For 8 films that contain fluorine, the table gives the ionisation energy, minimum direct gap and electron affinity as calculated with PBE0@PBE. The calculations were run in GPAW 26.7.0. Before these calculations, the structures had been relaxed with r2SCAN.

| crystal | crystal structure | film | ionisation energy (eV) | minimum direct gap (eV) | electron affinity (eV) |
|---|---|---|---|---|---|
| BaClF(100) | P4/nmm | 6.5 Å | 7.16 | 6.466 | 0.70 |
| BaCdAsF(100) | P4/nmm | 8.8 Å | 4.24 | 2.185 | 2.05 |
| BeF2(0001) | P3_121 | 12.2 Å | 11.95 | 10.199 | 1.76 |
| KHF2(100) | I4/mcm | 5.6 Å | 10.67 | 9.815 | 0.85 |
| ZnF2(110) | rutile | 10.2 Å | 10.51 | 6.420 | 4.10 |
| Cs2PtF6(110) | Fm-3m | 9.5 Å | 8.51 | 5.393 | 3.13 |
| SrBrF(100) | P4/nmm | 10.4 Å | 7.06 | 6.004 | 1.05 |
| Cs3AlF6(110) | Fm-3m | 13.0 Å | 8.58 | 7.690 | 0.92 |

The smallest minimum direct gap belongs to BaCdAsF(100), at 2.185 eV. The largest belongs to BeF2(0001), at 10.199 eV. On the whole, the minimum direct gap tends to be larger where the ionisation energy is higher. Compare ZnF2(110) and BaClF(100): the ionisation energy is higher for ZnF2(110) (10.51 eV, against 7.16 eV), but the minimum direct gap is smaller (6.420 eV, against 6.466 eV). The ionisation energy is almost the same for KHF2(100) and ZnF2(110), 10.67 eV and 10.51 eV, while the minimum direct gap differs clearly, 9.815 eV against 6.420 eV.